The following values of the density, formation energy and volume per atom refer to 11 crystals that contain indium and were obtained from PET-MAD-S 1.6 calculations performed with UPET. Unlike the other columns, the mean atomic mass is obtained from the formula alone and not from the calculations.

```
crystal             density (g/cm³)  mean atomic mass (u)  formation energy (eV/atom)  volume per atom (Å³)
Al5Ga2InN8 (P-42m)             4.63                 31.33                     -1.1807                 11.24
Sc4AlInN6 (Cm)                 5.07                 33.81                     -1.6520                 11.06
YAl2Ga4InN8 (Cm)               5.46                 40.54                     -0.8880                 12.33
Ti2InN (P6_3/mmc)              6.47                 56.14                     -1.2492                 14.41
Li4InAgSn2 (R-3m)              5.58                 60.98                     -0.3287                 18.16
Ga4In6Sb3AsP6 (Pm)             5.02                 79.69                     -0.3010                 26.36
In2HgS4 (spinel)               5.68                 79.78                     -0.6713                 23.32
Al3In2Sb4N (R3m)               4.91                 81.16                     -0.0439                 27.43
In4SbAs3 (Amm2)                5.58                100.73                     -0.3243                 29.98
LuGaIn2 (P4/mmm)               9.06                118.58                     -0.4310                 21.73
In3Au3Sb2N2 (P4mm)             9.68                120.69                      0.4784                 20.71
```

With 29.98 Å³, In4SbAs3 shows the largest volume per atom of the set, while Sc4AlInN6, with 11.06 Å³, shows the smallest. Crystals with a larger volume per atom tend, on the whole, to have a higher mean atomic mass as well. The tendency does not hold for Ga4In6Sb3AsP6 and In3Au3Sb2N2. With a volume per atom of 26.36 Å³, Ga4In6Sb3AsP6 exceeds In3Au3Sb2N2 (20.71 Å³) in this respect, but its mean atomic mass of 79.69 u is lower than that of In3Au3Sb2N2, which is 120.69 u. For the subset of 4 crystals that contain antimony, the average volume per atom amounts to 26.12 Å³, whereas the other crystals give an average of 16.04 Å³.